Computed values for crystals of three elements: formation energy and maximum atomic spin moment

The following table gives calculated values for 9 crystals of three elements: the formation energy and maximum atomic spin moment, obtained with PBEsol in VASP. The mean atomic mass is simply worked out from the formula, not obtained from the calculations.

```
crystal,formation energy (eV/atom),max. spin moment of an atom (μB),mean atomic mass (u)
CrCdTe2 (R3m),0.000,3.6,104.9
Sr5Cr5Si6 (Cm),0.049,2.7,54.2
CuCrO2 (C2/m),-1.470,2.7,36.9
Fe3Co3Ni2 (P2/m),0.017,2.5,57.7
InFeO3 (R3m),-1.122,2.4,43.7
VAlO3 (R-3),-2.701,1.8,25.2
Fe5NiC2 (C2),0.034,1.8,45.2
Li2NiCl4 (Cmmm),-1.349,1.4,30.6
VAlC2 (P3m1),0.154,0.2,25.5
```

On the whole, the mean atomic mass and the maximum atomic spin moment rise together: where the mean atomic mass is higher, the maximum atomic spin moment is mostly larger too. The trend does not hold for Fe5NiC2 and CuCrO2. Although Fe5NiC2 has the higher mean atomic mass, 45.2 u compared with 36.9 u, its maximum atomic spin moment of 1.8 μB is smaller than that of CuCrO2, 2.7 μB. If we take only the 3 crystals that contain chromium, the mean maximum atomic spin moment is 3.0 μB. The crystals outside this group give a mean of 1.7 μB.